Using GPAW at the PBE level, we computed the band gap, lattice parameter b and volume per atom of 10 crystals of space group P1 that contain sulfur. The table collects these results.

```
crystal,band gap (eV),b (Å),volume per atom (Å³)
ZrHfTi2S8,0.6,6.031,18.85
Zn4Hg5Te6S3,0.0,7.603,29.95
AlGaIn2Se4S2,0.0,6.623,22.85
Ga2Se2S,1.1,6.724,24.94
Cs2Ga2TeS3,2.5,7.443,35.95
Al3Ga5Te2Se2S4,1.2,7.169,27.28
LiCuAgTeS3I,1.0,5.874,24.83
CsRbSb4S8,1.4,6.924,30.71
Ga4SeS5,1.4,6.578,23.29
Li4Ge2Se5S,1.6,6.912,23.73
```

The lattice parameter b is largest for Zn4Hg5Te6S3, at 7.603 Å, and smallest for LiCuAgTeS3I, at 5.874 Å. In most cases, the crystal with the larger volume per atom also has the larger lattice parameter b. Compare LiCuAgTeS3I with AlGaIn2Se4S2. Although LiCuAgTeS3I has the larger volume per atom of the two (24.83 Å³ against 22.85 Å³), its lattice parameter b of 5.874 Å is smaller than the 6.623 Å of AlGaIn2Se4S2.